Listed: maximum atomic spin moment, density of states near the Fermi level and work function of 11 films with (110) faces, computed with r2SCAN in VASP. The crystal structures had been relaxed with a different method, PBE, before these calculations.

```
crystal,crystal structure,film,max. spin moment of an atom (μB),DOS within 0.2 eV of the Fermi level (states/eV per atom),work function (eV)
MnNiAs(110),half-Heusler,10.0 Å,4.094,0.40,4.5
MnFe2Co(110),P4mm,4.0 Å,3.950,0.67,4.3
Co2NiIr(110),Pmmm,6.3 Å,2.093,0.86,5.1
FeNi2Pt(110),Pmmm,6.4 Å,3.270,0.83,5.1
AlFe3(110),Fm-3m,8.1 Å,2.835,0.78,4.7
Fe3Ni2(110),I4/mmm,7.1 Å,3.166,0.99,4.5
MnCoPd2(110),Pmmm,6.7 Å,4.217,0.57,4.6
CoNiCu(110),I4mm,7.1 Å,2.044,0.90,4.6
Fe3Co2Pt(110),P4/mmm,3.9 Å,3.206,0.62,4.8
CrAu4(110),I4/m,4.6 Å,3.892,0.41,5.1
MnGa(110),P4/mmm,9.6 Å,3.708,0.60,4.6
```

Fe3Ni2(110) has the highest density of states near the Fermi level in the table, at 0.99 states/eV per atom. MnNiAs(110) has the lowest, at 0.40 states/eV per atom. A tendency is seen: as the maximum atomic spin moment rises, the density of states near the Fermi level mostly falls. Against this trend, the density of states near the Fermi level of MnFe2Co(110) (0.67 states/eV per atom) is higher than that of MnGa(110) (0.60 states/eV per atom), even though the maximum atomic spin moment of MnFe2Co(110) (3.950 μB) is larger than that of MnGa(110) (3.708 μB). One more exception concerns Fe3Ni2(110) and Co2NiIr(110). The maximum atomic spin moment is larger for Fe3Ni2(110) (3.166 μB) than for Co2NiIr(110) (2.093 μB), while the density of states near the Fermi level of Fe3Ni2(110) (0.99 states/eV per atom) is higher than that of Co2NiIr(110) (0.86 states/eV per atom).